Calculations with PBEsol in the unnamed code give the surface energy, band gap, electron affinity and mean nearest-neighbour distance of 11 films with (11-20) faces. The table collects the results.

| crystal | crystal structure | film | surface energy (J/m²) | band gap (eV) | electron affinity (eV) | mean nearest-neighbour distance (Å) |
|---|---|---|---|---|---|---|
| Cs4CdAsP(11-20) | R3m | 9.3 Å | 0.232 | 0.4 | 2.1 | 3.02 |
| K4ZnP2(11-20) | R-3m | 13.9 Å | 0.329 | 0.5 | 2.3 | 2.76 |
| LiCuBrCl(11-20) | P3m1 | 5.8 Å | 0.081 | 2.5 | 2.8 | 2.30 |
| Al3GaP2N2(11-20) | P3m1 | 3.5 Å | 0.496 | 2.6 | 3.3 | 1.98 |
| SrZnCdAs2(11-20) | P3m1 | 8.6 Å | 0.626 | 0.6 | 3.4 | 2.64 |
| MgBe2As2(11-20) | P-3m1 | 7.5 Å | 0.805 | 1.1 | 3.8 | 2.32 |
| Al3GaO6(11-20) | R-3 | 4.9 Å | 1.541 | 3.4 | 4.0 | 1.78 |
| GaAlAs2(11-20) | P3m1 | 16.0 Å | 0.682 | 1.1 | 4.1 | 2.44 |
| GaCuO2(11-20) | R-3m | 8.9 Å | 1.091 | 0.7 | 4.1 | 1.86 |
| CdHg4Te4Se(11-20) | R3m | 6.8 Å | 0.206 | 0.8 | 4.2 | 2.72 |
| AlGa4P2N3(11-20) | R3m | 5.1 Å | 0.917 | 0.9 | 4.3 | 2.01 |

At the top of the range lies Al3GaO6(11-20), with a band gap of 3.4 eV. At the bottom lies Cs4CdAsP(11-20), with 0.4 eV. The mean nearest-neighbour distance and the band gap tend to move in opposite directions. Where the mean nearest-neighbour distance is larger, the band gap is mostly smaller. Compare MgBe2As2(11-20) and GaCuO2(11-20). The mean nearest-neighbour distance of MgBe2As2(11-20) is larger, at 2.32 Å against 1.86 Å. Yet its band gap is larger: 1.1 eV against 0.7 eV.